The change in volume per atom, distance to the site's neighbours and substitution energy shown here were calculated for 8 zinc-doped crystals with MACE at the MACE-MPA-0 level.

| crystal | crystal structure | defect | change in volume (%) | mean distance to neighbours (Å) | substitution energy (eV) |
|---|---|---|---|---|---|
| B4AsN3 | Pmm2 | Zn-doped, cell of 32 atoms | 4.735 | 1.9212 | 1.85 |
| GaInN2 | P3m1 | Zn-doped, cell of 36 atoms | 1.022 | 2.1216 | 1.12 |
| Ni4Pd3SiGe4 | I4mm | Zn-doped, cell of 24 atoms | 0.801 | 2.6429 | 0.74 |
| GaCd2CuSe4 | I-42m | Zn-doped, cell of 32 atoms | 0.145 | 2.4904 | -0.02 |
| AlAg6Bi | Pmm2 | Zn-doped, cell of 32 atoms | 0.103 | 2.9558 | 0.09 |
| Mg5Al3 | Amm2 | Zn-doped, cell of 64 atoms | -0.131 | 3.0433 | -0.09 |
| PtIr3 | Cmmm | Zn-doped, cell of 32 atoms | -0.176 | 2.7248 | -0.60 |
| In2Si2O7 | Fd-3m | Zn-doped, cell of 44 atoms | -0.726 | 1.9541 | 0.66 |

For most crystals, the larger the distance to the site's neighbours, the lower the substitution energy. Compare Zn-doped GaInN2 and Zn-doped In2Si2O7. With 2.1216 Å, the distance to the site's neighbours of Zn-doped GaInN2 is larger than the 1.9541 Å of Zn-doped In2Si2O7, yet its substitution energy, 1.12 eV, is higher than 0.66 eV. The distance to the site's neighbours hardly separates Zn-doped B4AsN3 (1.9212 Å) from Zn-doped In2Si2O7 (1.9541 Å), while the substitution energy does, with 1.85 eV against 0.66 eV.